For 11 crystals that contain lead, the band gaps were computed with HSE06 in the unnamed plane-wave code, and the results appear in the table. Before these calculations, the crystal structures had been relaxed with rVV10. No calculation was needed for the mean atomic mass, which followed from each formula.

```json
[
  {"crystal": "ZrPbCl6", "structure": "Pmma", "mean atomic mass (u)": 63.89, "band gap (eV)": 0.00},
  {"crystal": "ScNbPb2F6", "structure": "Amm2", "mean atomic mass (u)": 66.62, "band gap (eV)": 0.00},
  {"crystal": "ZnPbO2", "structure": "P2_1/m", "mean atomic mass (u)": 76.14, "band gap (eV)": 2.72},
  {"crystal": "SiPbTeC", "structure": "R3m", "mean atomic mass (u)": 93.72, "band gap (eV)": 0.59},
  {"crystal": "CdPbS2", "structure": "P-6m2", "mean atomic mass (u)": 95.93, "band gap (eV)": 0.00},
  {"crystal": "Ge5Sn2PbTe2Se6", "structure": "Cm", "mean atomic mass (u)": 96.05, "band gap (eV)": 1.10},
  {"crystal": "PbAs2Te2S2", "structure": "R-3m", "mean atomic mass (u)": 96.62, "band gap (eV)": 0.77},
  {"crystal": "PbAs2Te2Se2", "structure": "R-3m", "mean atomic mass (u)": 110.03, "band gap (eV)": 0.55},
  {"crystal": "PbO", "structure": "Pbcm", "mean atomic mass (u)": 111.60, "band gap (eV)": 2.86},
  {"crystal": "HgPbS2", "structure": "P-6m2", "mean atomic mass (u)": 117.98, "band gap (eV)": 0.00},
  {"crystal": "SnPbTeSe2", "structure": "R3m", "mean atomic mass (u)": 122.29, "band gap (eV)": 0.00}
]
```

There was no obvious pattern connecting the band gap to the mean atomic mass in this set.